Electron affinity, ionisation energy and minimum direct gap of films with (010) faces that contain selenium

The table lists the electron affinity, ionisation energy and minimum direct gap of 7 films with (010) faces that contain selenium. All values were calculated with PBE0@PBE in GPAW. Relaxation of the structures was done beforehand, with r2SCAN.

| crystal | crystal structure | film | electron affinity (eV) | ionisation energy (eV) | minimum direct gap (eV) |
|---|---|---|---|---|---|
| Zn2BeSeS2(010) | Imm2 | 16.7 Å | 2.5 | 6.90 | 4.42 |
| Pb3Se2S(010) | Immm | 6.0 Å | 2.5 | 5.18 | 2.68 |
| Mg3SnPb2Se6(010) | C2/m | 12.4 Å | 3.0 | 4.97 | 2.01 |
| Lu2Se3(010) | Immm | 11.0 Å | 3.4 | 6.53 | 3.19 |
| TlAgSe(010) | Pnma | 6.9 Å | 3.4 | 5.76 | 2.35 |
| ZnCd2Te2Se(010) | Imm2 | 8.8 Å | 3.5 | 6.08 | 2.58 |
| Ge6TeSe5(010) | Cm | 5.9 Å | 3.7 | 5.82 | 2.28 |

The minimum direct gap ranges from 2.01 eV for Mg3SnPb2Se6(010) to 4.42 eV for Zn2BeSeS2(010). The minimum direct gap and the ionisation energy tend to rise together. A larger minimum direct gap is mostly found with a higher ionisation energy. Against this tendency, the ionisation energy of Pb3Se2S(010) (5.18 eV) is lower than that of Ge6TeSe5(010) (5.82 eV), although Pb3Se2S(010) has a larger minimum direct gap (2.68 eV against 2.28 eV).